Mercury-doped crystals compared by change in volume per atom, distance to the site's neighbours and substitution energy

This table covers 13 mercury-doped crystals. Their change in volume per atom, distance to the site's neighbours and substitution energy were calculated in SevenNet at the SevenNet-0 level.

```
crystal,crystal structure,defect,change in volume (%),mean distance to neighbours (Å),substitution energy (eV)
In,bcc,"Hg-doped, cell of 32 atoms",-0.06,3.24,0.032
ZnCdSi2P4,I-4,"Hg-doped, cell of 40 atoms",-0.04,2.57,0.524
AlInCdO4,R3m,"Hg-doped, +1.5% biaxial strain in the (0001) plane, cell of 28 atoms",0.65,2.36,4.034
Al10WMo,P312,"Hg-doped, cell of 36 atoms",0.95,2.87,1.082
Li9Al4,C2/m,"Hg-doped, cell of 26 atoms",1.09,2.98,-0.350
TiNbAl12W2,I4/mmm,"Hg-doped, cell of 32 atoms",1.46,2.88,0.987
TiAl2,I4_1/amd,"Hg-doped, cell of 24 atoms",1.49,2.89,0.748
Al2Cu2Ag,R3m,"Hg-doped, cell of 35 atoms",2.00,2.91,0.567
Al2GaInN4,Pm,"Hg-doped, cell of 32 atoms",2.66,2.27,3.907
Li2TaNbO6,R3,"Hg-doped, cell of 40 atoms",3.57,2.48,4.461
ScGaInN3,P3m1,"Hg-doped, cell of 24 atoms",3.63,2.31,3.473
AlAgO2,R-3m,"Hg-doped, cell of 28 atoms",5.54,2.28,8.569
LiF,I4/mmm,"Hg-doped, +0.5% biaxial strain in the (001) plane, cell of 32 atoms",13.33,2.53,5.814
```

Crystals with a larger change in volume per atom tend to have a higher substitution energy as well. Hg-doped Al2Cu2Ag runs against this trend: its change in volume per atom is larger than that of Hg-doped AlInCdO4 (2.00 % against 0.65 %), yet its substitution energy, at 0.567 eV, is lower than the 4.034 eV of Hg-doped AlInCdO4. In this set, the change in volume per atom is largest for Hg-doped LiF (13.33 %) and smallest for Hg-doped In (-0.06 %). Mean change in volume per atom: 6.00 % for the 3 crystals that contain lithium, 1.83 % for the others. All defects are taken as neutral. Their energies refer to atoms exchanged with the pure elements.